**Computed formation energy, band gap and mean nearest-neighbour distance for crystals that contain silicon**

I calculated the formation energy, band gap and mean nearest-neighbour distance of 20 crystals that contain silicon with LDA in CP2K 2026.2 and list the results in the table below. The column of mean atomic masses reflects only the composition given by each formula, not the calculations. The band gaps from LDA should be read as lower than what experiments usually find.

```
crystal      structure  mean atomic mass (u)  formation energy (eV/atom)  band gap (eV)  mean nearest-neighbour distance (Å)
SiPbAsP            R3m                    85                       0.060          0.539                                2.350
Zr2SiAs         Pmn2_1                    71                      -0.967          0.000                                2.641
MoSiGe            I4mm                    66                      -0.324          0.000                                2.597
ZrCuSiAs        P4/nmm                    64                      -0.697          0.000                                2.554
SiGe          wurtzite                    50                       0.035          0.403                                2.369
Si4Ge2PbC3        P3m1                    50                       0.092          0.000                                2.084
SiSeS             P2/m                    46                      -0.551          0.426                                2.346
Si6GeSn             Pm                    45                       0.076          0.239                                2.361
Ti3MoSi4          Pmmm                    44                      -0.482          0.000                                2.538
ZnHgSi2B4C2         Pm                    39                       0.456          0.000                                1.848
CoNi3Si8        P4/mmm                    38                      -0.447          0.000                                2.284
Si3SnC2           P321                    38                       0.313          0.999                                1.896
SnSiO4              C2                    35                      -2.193          3.187                                1.681
GeSiC2            P3m1                    31                       0.075          2.171                                1.894
Si4GeC3         P6_3mc                    28                       0.069          0.000                                1.930
Si5GeC4            R3m                    26                       0.004          0.000                                1.918
Si3Ge2CN8           Pm                    25                      -0.765          1.692                                1.656
Si3GeN4O2           P1                    24                      -1.700          4.920                                1.669
MgSiN2            P3m1                    20                      -1.122          1.807                                1.772
SiC3                Cc                    16                       0.643          1.387                                1.639
```

Although the mean nearest-neighbour distance of Si3Ge2CN8 (1.656 Å) is close to that of Si3GeN4O2 (1.669 Å), their band gaps differ markedly, at 1.692 eV and 4.920 eV. Across the table, the mean nearest-neighbour distance and the band gap broadly move in opposite directions. An exception is found for SiPbAsP and ZnHgSi2B4C2: the mean nearest-neighbour distance of SiPbAsP is larger (2.350 Å against 1.848 Å), yet its band gap is larger (0.539 eV against 0.000 eV). SiGe and Si4GeC3 form a further counterexample. Here SiGe has the larger mean nearest-neighbour distance, 2.369 Å compared with 1.930 Å for Si4GeC3, whereas its band gap, 0.403 eV, is larger than the 0.000 eV found for Si4GeC3. I find a mean band gap of 2.806 eV for the 3 crystals that contain nitrogen, and of 0.550 eV for all others.